**Calculated Poisson's ratio and elastic constant C13 of crystals that contain copper**

Here we give the Poisson's ratio and elastic constant C13 of 17 crystals that contain copper. The values come from PBEsol calculations in VASP.

| crystal | structure | Poisson's ratio | C13 (GPa) |
|---|---|---|---|
| NbCu3Se4 | I-42m | 0.427 | 68.1 |
| ScIn2Cu3O6 | P-3m1 | 0.369 | 109.0 |
| Ga2CuSbS2 | I-4m2 | 0.310 | 56.0 |
| Al2InCuO4 | P-6m2 | 0.281 | 62.1 |
| ScGaCu2S4 | I-42m | 0.408 | 71.2 |
| Sr2Cu2SeSF2 | P4mm | 0.289 | 52.3 |
| Al3CuRu | I4mm | 0.276 | 107.5 |
| Cs2CuSbF6 | P4/mmm | 0.298 | 17.3 |
| CuPt | WC type | 0.338 | 139.8 |
| Ga2CuAgO4 | P-6m2 | 0.349 | 94.2 |
| CuBO2 | I-42d | 0.347 | 176.3 |
| Cu2TeS | I-42d | 0.453 | 77.7 |
| InCd2CuSe4 | I-42m | 0.354 | 50.0 |
| Sc3AlCu2 | P4/mmm | 0.285 | 75.8 |
| Ba2CuIO2 | R-3m | 0.349 | 29.5 |
| Hf2Cu | I4/mmm | 0.299 | 103.7 |
| Cu2Sb | P4/nmm | 0.327 | 86.5 |

For these crystals, the elastic constant C13 and the Poisson's ratio do not seem to be related. The elastic constant C13 is almost equal for ScIn2Cu3O6 (109.0 GPa) and Al3CuRu (107.5 GPa). The Poisson's ratio is not: 0.369 for ScIn2Cu3O6, 0.276 for Al3CuRu. CuBO2 has the highest elastic constant C13 in the table, 176.3 GPa. Cs2CuSbF6 has the lowest, 17.3 GPa.